Maximum atomic spin moment, density and lattice parameter a of crystals of space group P-31m

The data set covers 10 crystals of space group P-31m. For each of them it gives the maximum atomic spin moment, density and lattice parameter a, calculated with PBEsol using VASP.

| crystal | max. spin moment of an atom (μB) | density (g/cm³) | a (Å) |
|---|---|---|---|
| BaMo2O6 | 0.871 | 5.22 | 5.3335 |
| LaCrTeO6 | 2.045 | 5.64 | 5.2643 |
| NiSb2O6 | 1.608 | 6.49 | 5.1839 |
| Li2MnF6 | 2.685 | 3.47 | 4.8259 |
| SrNi2O6 | 0.304 | 4.59 | 4.8159 |
| NiAs2O6 | 1.611 | 5.77 | 4.8011 |
| Al6Co2Ni | 0.577 | 4.66 | 4.7889 |
| Ni2Rh7 | 0.001 | 11.97 | 4.5771 |
| NiP2O6 | 1.632 | 4.74 | 4.4838 |
| Co7Ni2 | 1.662 | 9.44 | 4.2387 |

Of all entries, Li2MnF6 has the largest maximum atomic spin moment (2.685 μB) and Ni2Rh7 the smallest (0.001 μB). No clear connection between maximum atomic spin moment and density can be seen in these data.